### Crystals that contain fluorine: density, formation energy, mean nearest-neighbour distance and band gap

For 8 crystals that contain fluorine we have calculated the density, formation energy, mean nearest-neighbour distance and band gap with PBEsol+D3, and the runs were done in GPAW 26.7.0. The results are tabulated below.

```
crystal    structure  density (g/cm³)  formation energy (eV/atom)  mean nearest-neighbour distance (Å)  band gap (eV)
HgHF          P4/nmm            10.33                       -0.44                               2.2260            0.0
Cs2CdPbF6      Fm-3m             5.93                       -2.52                               2.4417            3.5
SrHF          P4/nmm             3.76                       -2.28                               2.4854            2.7
RbClF2          R-3m             3.49                       -1.83                               2.1083            3.5
KClF2           R-3m             2.72                       -1.80                               2.0800            3.3
NaClF2          R-3m             2.64                       -1.62                               1.9625            2.8
MgHF          P4/nmm             2.61                       -1.80                               2.0875            1.2
CaHF          P4/nmm             2.57                       -2.30                               2.3251            2.5
```

- Of the crystals listed, HgHF has the highest formation energy, at -0.44 eV/atom, whilst Cs2CdPbF6 has the lowest, at -2.52 eV/atom.
- By and large, the formation energy falls as the mean nearest-neighbour distance rises. Crystals whose mean nearest-neighbour distance is larger tend to have a formation energy that is lower.
- HgHF goes against this: its mean nearest-neighbour distance is larger than that of KClF2 (2.2260 Å against 2.0800 Å), yet its formation energy is higher (-0.44 eV/atom against -1.80 eV/atom).
- In the series NaClF2 -1.62 eV/atom, KClF2 -1.80 eV/atom, RbClF2 -1.83 eV/atom, only one element is swapped for the next one down its group, and the formation energy decreases at every step.